# Point defects in crystals that contain aluminium: maximum gap near the Fermi level and maximum atomic spin moment

For 7 point defects in crystals that contain aluminium, we calculated the maximum gap near the Fermi level and maximum atomic spin moment. The calculations used LDA and were carried out in SIESTA.

```
crystal    crystal structure                                      defect  max. gap near the Fermi level (eV)  max. spin moment of an atom (μB)
TaAlSi2O8              I-4m2  Si vacancy (site 2 of 2), cell of 23 atoms                                 2.8                              0.93
ScAlGa2O6                 R3                                     16.7% N                                 3.0                              0.70
Al3InO6                   R3                                     8.33% N                                 2.4                              0.60
LiAlO2                  R-3m            F interstitial, cell of 29 atoms                                 5.1                              0.47
AlCl3                      –         Al vacancy, sheet, cell of 31 atoms                                 3.3                              0.47
Al2O3                   C2/m  Al vacancy (6-fold site), cell of 29 atoms                                 4.9                              0.46
AlF3               ReO3 type                Al vacancy, cell of 31 atoms                                 7.2                              0.44
```

Look down the table, and a pattern appears. A larger maximum atomic spin moment generally goes with a smaller maximum gap near the Fermi level. The Si vacancy in TaAlSi2O8 and Al3InO6 with 8.33% N go against this tendency. The Si vacancy in TaAlSi2O8 has the larger maximum atomic spin moment, 0.93 μB against 0.60 μB. Yet its maximum gap near the Fermi level is larger, 2.8 eV against 2.4 eV. The maximum atomic spin moment spans a range from 0.44 μB for the Al vacancy in AlF3 to 0.93 μB for the Si vacancy in TaAlSi2O8.